### Crystals that contain platinum: maximum zone-centre phonon frequency without LO shift, heat capacity at 300 K and Poisson's ratio

The table lists the maximum zone-centre phonon frequency without LO shift, heat capacity at 300 K and Poisson's ratio of 9 crystals that contain platinum. We calculate all values with r2SCAN in VASP.

```
crystal                max. phonon at Γ, no LO shift (cm⁻¹)  isobaric heat capacity at 300 K (J/(K·mol of atoms))  Poisson's ratio
TaPt (Pmma)                                           176.2                                                  25.1           0.3271
NbPt (Pmma)                                           208.2                                                  24.8           0.3043
TaPt (P4/mmm)                                         160.9                                                  24.8           0.2974
K2PtCl4 (P4/mmm)                                      328.8                                                  24.7           0.2552
Al3Pt5 (Cmmm)                                         374.3                                                  24.1           0.3375
HfPtSi (Pnma)                                         398.0                                                  23.0           0.2732
PtSnS4 (P2/m)                                         381.4                                                  22.9           0.3390
ZrPtSi (Pnma)                                         382.5                                                  22.9           0.2661
PtRhSi (half-Heusler)                                 357.2                                                  22.9           0.3375
```

Most crystals follow one pattern here: the higher the maximum zone-centre phonon frequency without LO shift, the lower the heat capacity at 300 K. The trend breaks for HfPtSi and PtSnS4. Although the maximum zone-centre phonon frequency without LO shift of HfPtSi is higher (398.0 cm⁻¹, compared with 381.4 cm⁻¹ for PtSnS4), the heat capacity at 300 K of HfPtSi is higher (23.0 J/(K·mol of atoms), compared with 22.9 J/(K·mol of atoms)).

Of all the crystals here, HfPtSi shows the highest maximum zone-centre phonon frequency without LO shift, at 398.0 cm⁻¹, while TaPt (P4/mmm) shows the lowest maximum zone-centre phonon frequency without LO shift, at 160.9 cm⁻¹. For the maximum zone-centre phonon frequency without LO shift, we find a mean of 379.2 cm⁻¹ among the 3 crystals that contain silicon and a mean of 271.6 cm⁻¹ among the others.